Crystals that contain sulfur: longitudinal speed of sound, Poisson's ratio, elastic constant C44 and shear modulus

Calculations with MACE-MPA-0 in MACE gave the longitudinal speed of sound, Poisson's ratio, elastic constant C44 and shear modulus shown here for 14 crystals that contain sulfur.

| crystal | longitudinal speed of sound (km/s) | Poisson's ratio | C44 (GPa) | shear modulus (GPa) |
|---|---|---|---|---|
| Li2S (antifluorite) | 7.044 | 0.1767 | 32.9 | 32 |
| SmTiSO2 (P4/mmm) | 6.076 | 0.3433 | 24.8 | 52 |
| MgZnS2 (R3m) | 5.675 | 0.3320 | 19.4 | 24 |
| Mg2ScCuS4 (I-42m) | 5.532 | 0.3715 | 24.4 | 17 |
| Zr3HfS8 (R-3m) | 5.518 | 0.2174 | 28.6 | 59 |
| Sr2TiIrS6 (I4/m) | 4.984 | 0.3342 | 23.7 | 30 |
| TiMnCu2S4 (I-42m) | 4.931 | 0.3814 | 24.0 | 18 |
| Ge3Se2S (P-3m1) | 4.568 | 0.2812 | 53.0 | 33 |
| MgSnTeS (P4/mmm) | 4.012 | 0.2836 | 15.4 | 23 |
| CuPbS2 (P4/mmm) | 3.893 | 0.3100 | 22.7 | 28 |
| Sn2SeS (R-3m) | 3.765 | 0.3300 | 33.0 | 20 |
| Mg8Hg4Te7Se4S (P3m1) | 3.379 | 0.3278 | 12.7 | 14 |
| ZnHg3Se2S2 (P3m1) | 2.989 | 0.3660 | 11.8 | 13 |
| Sn2Te3S (R-3m) | 2.399 | 0.3629 | 6.1 | 7 |

The table shows a tendency for the elastic constant C44 to be higher in crystals whose shear modulus is higher. An exception is MgZnS2: its shear modulus is higher than that of Mg2ScCuS4 (24 GPa against 17 GPa), but its elastic constant C44 is lower (19.4 GPa against 24.4 GPa). The comparison of Sr2TiIrS6 with Sn2SeS is also not in line with the tendency: Sr2TiIrS6 has the higher shear modulus of the two (30 GPa for Sr2TiIrS6, 20 GPa for Sn2SeS), and nevertheless its elastic constant C44 is lower (23.7 GPa for Sr2TiIrS6, 33.0 GPa for Sn2SeS). Across the table, the elastic constant C44 ranges from 6.1 GPa for Sn2Te3S to 53.0 GPa for Ge3Se2S.